Take 7 crystals that contain bismuth. Their density and mean nearest-neighbour distance, as listed below, were obtained from RPBE+D3 calculations in GPAW. The mean atomic mass needs no calculation of this kind. You can read it off the formula.

| crystal | structure | mean atomic mass (u) | density (g/cm³) | mean nearest-neighbour distance (Å) |
|---|---|---|---|---|
| Bi2Te2Se | R3m | 150 | 7.538 | 3.0397 |
| Bi2Te2S | R3m | 141 | 7.319 | 2.9899 |
| Li3Bi | P6_3/mmc | 57 | 4.679 | 2.7355 |
| SnPbBiP | R3m | 141 | 6.053 | 2.6890 |
| LiBiSe3 | R-3c | 91 | 5.987 | 2.5363 |
| Be2BiCl | P3m1 | 66 | 5.178 | 2.3096 |
| LiBiO3 | R-3c | 53 | 7.068 | 1.9857 |

Bi2Te2Se has the largest mean nearest-neighbour distance here, 3.0397 Å. LiBiO3 has the smallest, 1.9857 Å. Put the mean atomic mass next to the mean nearest-neighbour distance. Where the mean atomic mass is higher, the mean nearest-neighbour distance is mostly larger as well. Compare LiBiSe3 with Li3Bi. The mean atomic mass is 91 u for LiBiSe3 and 57 u for Li3Bi. The mean nearest-neighbour distance is 2.5363 Å for LiBiSe3 and 2.7355 Å for Li3Bi. So here the trend breaks, since the mean nearest-neighbour distance of LiBiSe3 is smaller.